**Calculated formation energy, maximum zone-centre phonon frequency without LO shift and density of crystals of space group Pmm2**

Calculated values of formation energy, maximum zone-centre phonon frequency without LO shift and density are given for 6 crystals of space group Pmm2. All calculations were carried out in the unnamed code at the rVV10 level.

| crystal | formation energy (eV/atom) | max. phonon at Γ, no LO shift (cm⁻¹) | density (g/cm³) |
|---|---|---|---|
| Mo3SnTe8 | -0.029 | 260 | 7.0 |
| PtMo3Te8 | -0.096 | 264 | 7.7 |
| MnFePBr | -0.113 | 367 | 4.9 |
| Ca2NbBiO6 | -2.514 | 756 | 4.7 |
| NbPb2BiO6 | -1.812 | 776 | 7.8 |
| NbSn2BiO6 | -1.788 | 820 | 6.2 |

Among the listed crystals, the maximum zone-centre phonon frequency without LO shift of NbSn2BiO6 is highest and that of Mo3SnTe8 is lowest, with 820 cm⁻¹ and 260 cm⁻¹ respectively. A tendency is seen for the maximum zone-centre phonon frequency without LO shift to be lower where the formation energy is higher. One deviation is found for NbSn2BiO6 and Ca2NbBiO6. The formation energy is -1.788 eV/atom for NbSn2BiO6 and -2.514 eV/atom for Ca2NbBiO6, while the maximum zone-centre phonon frequency without LO shift is 820 cm⁻¹ and 756 cm⁻¹, so the maximum zone-centre phonon frequency without LO shift of NbSn2BiO6 is higher despite its higher formation energy. When the table is divided into the 3 crystals that contain niobium and the rest, mean values of the maximum zone-centre phonon frequency without LO shift of 784 cm⁻¹ and 297 cm⁻¹ are found.